The work function and density of states near the Fermi level of films that contain titanium compared

In the table that follows, each of 9 films that contain titanium is listed with its work function and density of states near the Fermi level, as calculated in CP2K with LDA. Before these calculations, the structures were relaxed with PBEsol, a different method.

```
crystal	crystal structure	film	work function (eV)	DOS within 0.2 eV of the Fermi level (states/eV per atom)
Ti2VSi3(010)	Amm2	3.7 Å	4.7	1.2
TiSi2(100)	Cmcm	5.3 Å	4.6	0.8
Ti2CuAg(110)	P4mm	6.7 Å	4.5	1.1
TiVGe4(110)	F222	6.4 Å	4.5	0.6
TiAl(110)	Pmmm	7.1 Å	4.4	1.1
Ti4Al2CN(10-10)	P-3m1	5.2 Å	4.2	0.8
TiMoSi2(100)	Imm2	7.7 Å	4.1	0.6
TiO(10-11)	P-62m	9.5 Å	3.7	0.5
ZrTi2N3(110)	I4/mmm	8.7 Å	2.9	0.5
```

The work function ranges from 2.9 eV for ZrTi2N3(110) up to 4.7 eV for Ti2VSi3(010). Broadly speaking, the crystals with a larger work function are also those with a higher density of states near the Fermi level, though the link is a tendency rather than a rule. One exception is TiSi2(100) compared with TiAl(110). Its work function of 4.6 eV exceeds the 4.4 eV of TiAl(110), while its density of states near the Fermi level of 0.8 states/eV per atom is lower than the 1.1 states/eV per atom of TiAl(110). Once more the tendency fails for TiVGe4(110) and Ti4Al2CN(10-10). Of the two, TiVGe4(110) shows the larger work function, 4.5 eV against 4.2 eV, but TiVGe4(110)'s density of states near the Fermi level of 0.6 states/eV per atom is lower than the value of 0.8 states/eV per atom obtained for Ti4Al2CN(10-10).